## Crystals of two elements: volume per atom, minimum optical phonon frequency and minimum direct gap

The table below lists 9 crystals of two elements with their volume per atom, minimum optical phonon frequency and minimum direct gap, all calculated with HISS in the unnamed plane-wave code.

| crystal | structure | volume per atom (Å³) | min. optical phonon at Γ (cm⁻¹) | minimum direct gap (eV) |
|---|---|---|---|---|
| BN | wurtzite | 5.764 | 501 | 11.1 |
| Li3N | ReO3 type | 14.133 | 272 | 3.2 |
| Mg2Si | antifluorite | 21.145 | 267 | 2.9 |
| Cu3N | ReO3 type | 13.828 | 110 | 2.0 |
| GeS2 | I-42d | 23.954 | 103 | 4.6 |
| CdO | wurtzite | 15.998 | 66 | 1.9 |
| SnS | Pnma | 25.255 | 41 | 2.0 |
| Au3N | ReO3 type | 19.380 | 41 | 1.9 |
| Ag3P | ReO3 type | 27.748 | −37 | 2.1 |

BN has the highest minimum optical phonon frequency in the table at 501 cm⁻¹, and Ag3P the lowest minimum optical phonon frequency at −37 cm⁻¹. There is a tendency for the minimum optical phonon frequency to be lower where the volume per atom is larger. Compare Mg2Si with CdO: at 21.145 Å³ against 15.998 Å³, the volume per atom of Mg2Si is larger, while its minimum optical phonon frequency of 267 cm⁻¹ is higher than the 66 cm⁻¹ of CdO. In the phonon table, a negative frequency stands for an imaginary one. Any imaginary mode means the structure is not stable in this form.